**Mean nearest-neighbour distance, surface energy and minimum direct gap for a set of films that contain oxygen**

For 13 films that contain oxygen, the mean nearest-neighbour distance, surface energy and minimum direct gap were calculated with PBEsol in VASP, and the results are collected in the table.

| crystal | crystal structure | film | mean nearest-neighbour distance (Å) | surface energy (J/m²) | minimum direct gap (eV) |
|---|---|---|---|---|---|
| BaO2(001) | I4/mmm | 3.4 Å | 1.933 | 0.32 | 2.70 |
| GaInO3(100) | C2/m | 12.7 Å | 1.908 | 0.50 | 1.85 |
| NaLaO2(001) | I4_1/amd | 5.7 Å | 2.344 | 0.52 | 2.11 |
| LaTaSi2O8(100) | I-4m2 | 6.9 Å | 1.733 | 0.55 | 3.29 |
| BaSrO2(11-20) | P-6m2 | 7.3 Å | 2.423 | 0.70 | 1.13 |
| YVO4(110) | I4_1/amd | 5.0 Å | 1.797 | 0.78 | 3.13 |
| GaAgO2(110) | I-42d | 5.4 Å | 1.881 | 0.99 | 1.09 |
| MgSiO3(001) | C2/c | 7.4 Å | 1.696 | 1.29 | 3.25 |
| TaInO4(001) | P2/c | 5.2 Å | 1.911 | 1.31 | 2.72 |
| HfSnO4(110) | I4_1md | 4.8 Å | 1.971 | 1.34 | 2.34 |
| ZrO2(001) | rutile | 6.5 Å | 1.954 | 1.52 | 4.04 |
| LiGaO2(11-20) | R-3m | 4.4 Å | 1.896 | 1.72 | 2.09 |
| AlIn2Cu3O6(100) | C2/m | 21.1 Å | 1.878 | 1.79 | 0.18 |

No consistent pattern links the mean nearest-neighbour distance to the minimum direct gap in these data. Although their mean nearest-neighbour distance is almost identical, at 1.971 Å for HfSnO4(110) and 1.954 Å for ZrO2(001), the two differ clearly in minimum direct gap, with 2.34 eV and 4.04 eV. Among these crystals, the minimum direct gap is largest for ZrO2(001) and smallest for AlIn2Cu3O6(100), at 4.04 eV and 0.18 eV respectively.